Band gaps in a set of crystals that contain germanium

Here we look at 13 crystals that contain germanium. Their band gaps were calculated with MS2 in VASP and are given in the table. Before these calculations, the structures were relaxed with a different method, r2SCAN. The mean atomic mass simply follows from each formula and does not come from the calculations.

```
crystal                mean atomic mass (u)  band gap (eV)
Si3Ge3N8 (P31c)                          30           3.92
Ba2GeO4 (I4/mmm)                         59           2.84
Zn2SiGeN4 (Pc)                           36           2.74
GeSnO4 (I4_1/a)                          43           1.66
Si7Ge (Amm2)                             34           0.95
SrAlGeH (P3m1)                           47           0.94
MgGeSbAs (I2_12_12_1)                    73           0.69
NiPdGe (P4/nmm)                          79           0.00
HfCo6Si3Ge3 (P-6m2)                      64           0.00
Ge3SnSe4 (Pmmm)                          82           0.00
NiIrSiGe (Pmc2_1)                        88           0.00
MgGeSbAs (Ama2)                          73           0.00
Pd2Pt4Si2Ge (Immm)                      125           0.00
```

On the whole, the band gap goes down as the mean atomic mass goes up: where the mean atomic mass is higher, the band gap tends to be smaller. Ba2GeO4 and Si7Ge go against this. Although Ba2GeO4 has the higher mean atomic mass of the two, 59 u against 34 u, its band gap is larger, 2.84 eV against 0.95 eV.